**Calculated elastic constant C44, bulk modulus and volume per atom of crystals that contain lanthanum**

Below are the elastic constant C44, bulk modulus and volume per atom of 16 crystals that contain lanthanum. All values were calculated with PET-OMat-S, using UPET.

| crystal | C44 (GPa) | bulk modulus (GPa) | volume per atom (Å³) |
|---|---|---|---|
| LaHfN2 (P4/mmm) | 105 | 175 | 15.0 |
| LaOs3Sn2 (P6/mmm) | 71 | 158 | 20.4 |
| LaAl2BiO6 (R3) | 87 | 156 | 11.2 |
| LaYRh6Sn4 (P6/mmm) | 59 | 124 | 20.1 |
| LaCoCuSi2 (I-4m2) | 80 | 111 | 16.6 |
| LaCoCuGe2 (I-4m2) | 61 | 98 | 17.9 |
| LaEuV2O8 (I-4m2) | 34 | 97 | 15.2 |
| LaGa3Rh (I4mm) | 28 | 78 | 20.2 |
| LaZnSi (P6_3/mmc) | 60 | 74 | 22.6 |
| La2Al3Fe (R-3m) | 42 | 71 | 21.2 |
| La2In8Co (P4/mmm) | 29 | 56 | 25.3 |
| La2CrFeO6 (Fm-3m) | 76 | 50 | 12.2 |
| LaAg (CsCl type) | 19 | 48 | 28.2 |
| LaMgTl (P-62m) | 40 | 45 | 28.9 |
| La2Mg17 (R-3m) | 22 | 38 | 24.8 |
| RbLi4La (P6/mmm) | 5 | 9 | 35.9 |

Crystals with a higher elastic constant C44 mostly have a smaller volume per atom. LaOs3Sn2 and LaEuV2O8 run against this tendency. LaOs3Sn2 has the higher elastic constant C44, 71 GPa against 34 GPa, but its volume per atom, 20.4 Å³, is larger than the 15.2 Å³ of LaEuV2O8. Another counterexample: the elastic constant C44 is higher for LaZnSi (60 GPa) than for LaGa3Rh (28 GPa), whereas the volume per atom is larger for LaZnSi (22.6 Å³) than for LaGa3Rh (20.2 Å³).